This table covers 11 crystals of three elements. Their density, formation energy, effective hole mass and volume per atom were obtained from calculations with LDA in CP2K.

| crystal | density (g/cm³) | formation energy (eV/atom) | hole mass (mₑ) | volume per atom (Å³) |
|---|---|---|---|---|
| Y2InN3 (Pmmm) | 6.87 | -1.43 | 0.314 | 13.479 |
| YGaO3 (R3c) | 6.26 | -3.01 | 2.418 | 10.961 |
| Al3AsP2 (Imm2) | 2.91 | -0.59 | 0.346 | 20.743 |
| RbCaBr3 (cubic perovskite) | 3.59 | -2.28 | 1.239 | 33.835 |
| Zn4HgTe5 (R3m) | 6.39 | -0.35 | 0.177 | 28.596 |
| ZnCdSe4 (P2_1/c) | 6.32 | -0.32 | 0.339 | 21.611 |
| In4Se3S (P3m1) | 5.47 | -0.52 | 0.118 | 27.611 |
| Ca2PBr (P-6m2) | 2.64 | -1.51 | 0.826 | 30.047 |
| Al4Sb3As (P3m1) | 4.24 | -0.24 | 0.231 | 26.821 |
| YAsO4 (I4_1/amd) | 4.99 | -2.60 | 2.617 | 12.630 |
| Al3AsP2 (Cc) | 2.91 | -0.59 | 0.310 | 20.739 |

Among the crystals listed, YAsO4 has the largest effective hole mass, at 2.617 mₑ, and In4Se3S the smallest effective hole mass, at 0.118 mₑ. On the whole, the effective hole mass falls as the formation energy rises, though the trend admits exceptions. Take ZnCdSe4 and In4Se3S. The formation energy of ZnCdSe4 is higher, -0.32 eV/atom against -0.52 eV/atom, but its effective hole mass, 0.339 mₑ, is larger than that of In4Se3S, 0.118 mₑ. LDA usually gives volumes slightly smaller than measured, and therefore densities slightly too high.